Mean nearest-neighbour distance and density of states near the Fermi level computed for films that contain niobium

The data set contains 12 films that contain niobium. For each, the mean nearest-neighbour distance and density of states near the Fermi level were calculated with PBEsol, using VASP.

| crystal | crystal structure | film | mean nearest-neighbour distance (Å) | DOS within 0.2 eV of the Fermi level (states/eV per atom) |
|---|---|---|---|---|
| TiNbGe4(110) | F222 | 6.5 Å | 2.524 | 0.523 |
| Nb3Cd2(001) | – | 8 Å, Cd at the surface | 2.862 | 0.914 |
| Y2Nb2AgPd(110) | – | 9 Å, Ag at the surface | 2.760 | 1.268 |
| Ta3Nb2C5(010) | Immm | 6.7 Å | 2.150 | 0.325 |
| Nb3Si3SnAs2(100) | – | 10 Å, Sn at the surface | 2.581 | 0.503 |
| Sc2TiNbGa4(110) | – | 8 Å, Ti at the surface | 2.794 | 0.932 |
| NbW(010) | Cmmm | 6.8 Å | 2.730 | 0.999 |
| NbW2Mo(010) | – | 9 Å, Nb at the surface | 2.671 | 0.707 |
| NbW4(010) | Fmmm | 9.0 Å | 2.692 | 0.701 |
| ZrNbC2(11-20) | R-3m | 9.6 Å | 2.168 | 0.373 |
| Nb6AsP5(010) | Imm2 | 15.0 Å | 2.484 | 0.451 |
| NbW2MoSi8(010) | Cmmm | 7.9 Å | 2.524 | 0.524 |

Values of the mean nearest-neighbour distance lie between 2.150 Å, for Ta3Nb2C5(010), and 2.862 Å, for Nb3Cd2(001). In general, a larger mean nearest-neighbour distance is accompanied by a higher density of states near the Fermi level, with some exceptions. Nb3Cd2(001) and Y2Nb2AgPd(110) run against the tendency: with a mean nearest-neighbour distance of 2.862 Å against 2.760 Å, Nb3Cd2(001) has the larger mean nearest-neighbour distance, whereas its density of states near the Fermi level, 0.914 states/eV per atom against 1.268 states/eV per atom, is lower.